### Crystals of space group Pm and their calculated Debye temperature and Poisson's ratio

The Debye temperature and Poisson's ratio of 13 crystals of space group Pm were calculated with PET-OMAD-S, using UPET 0.3.1, and are collected in the table.

```
crystal      elastic Debye temperature (K)  Poisson's ratio
AlCu2Ag                              280.8           0.3826
Ge5Pb3                               150.9           0.3619
Cd10Te8SeS                           165.3           0.3474
Sc4AlGa3N8                           454.9           0.3473
Pd4SiGe3                             314.8           0.3426
TaSbO5                               435.7           0.3424
Zn2Pb6Se5S3                          179.6           0.3119
Cd6Sn2TeSe7                          222.9           0.3105
Ta2WCN2                              503.3           0.2707
Li6CrSiO8                            580.7           0.2552
Ga7BP8                               445.8           0.2461
Ti3WSi4                              545.9           0.2416
HfTi2TaSi8                           507.8           0.2317
```

For the majority of entries, a higher Poisson's ratio is accompanied by a lower Debye temperature. Sc4AlGa3N8 and Cd6Sn2TeSe7 depart from this tendency. Sc4AlGa3N8 has the higher Poisson's ratio (0.3473 against 0.3105), yet its Debye temperature (454.9 K) is higher than that of Cd6Sn2TeSe7 (222.9 K).

The Poisson's ratio ranges from 0.2317 for HfTi2TaSi8 to 0.3826 for AlCu2Ag. For the 4 crystals that contain silicon, the Poisson's ratio averages 0.2678. The other crystals average 0.3245. With almost equal Poisson's ratio, 0.3474 for Cd10Te8SeS and 0.3424 for TaSbO5, the two crystals still differ markedly in Debye temperature, at 165.3 K and 435.7 K.